### Films with (100) faces: ionisation energy, minimum direct gap and electron affinity

Using SIESTA with LDA, we calculated the ionisation energy, minimum direct gap and electron affinity for 10 films with (100) faces. The table shows what came out. The calculations start from structures that had already been relaxed with PBE.

```
crystal         crystal structure             film  ionisation energy (eV)  minimum direct gap (eV)  electron affinity (eV)
Zn5TeSe4(100)               I-4m2            4.1 Å                     5.6                      2.2                   3.338
Zn4CdSe5(100)               I-4m2            6.2 Å                     5.8                      1.8                   3.981
SiGe5(100)                  I-4m2  4.0 Å, H-capped                     5.0                      1.8                   3.231
Al5AsP4(100)                  I-4           13.2 Å                     5.0                      0.9                   4.631
Ge3Sn(100)                 Pmn2_1  4.2 Å, H-capped                     5.5                      2.8                   2.961
Li3PS4(100)                 I-42m            8.4 Å                     5.6                      1.8                   3.792
Al2Ga3As5(100)               Imm2            6.1 Å                     5.3                      0.6                   4.934
Li3PSe2S2(100)            P-42_1m            9.2 Å                     5.9                      2.1                   3.858
SnO2(100)                P4_2/nmc           14.4 Å                     7.0                      0.4                   6.752
HfO2(100)                  Pca2_1            5.3 Å                     7.5                      3.9                   3.550
```

On the whole, the electron affinity goes down as the minimum direct gap goes up: where the minimum direct gap is larger, the electron affinity tends to be smaller. The tendency does not hold everywhere. Compare Li3PSe2S2(100) and SiGe5(100): the minimum direct gap is 2.1 eV for Li3PSe2S2(100) and 1.8 eV for SiGe5(100), while the electron affinity is 3.858 eV for Li3PSe2S2(100) and 3.231 eV for SiGe5(100), so the electron affinity of Li3PSe2S2(100) is larger. The largest electron affinity belongs to SnO2(100) (6.752 eV). The smallest electron affinity belongs to Ge3Sn(100) (2.961 eV).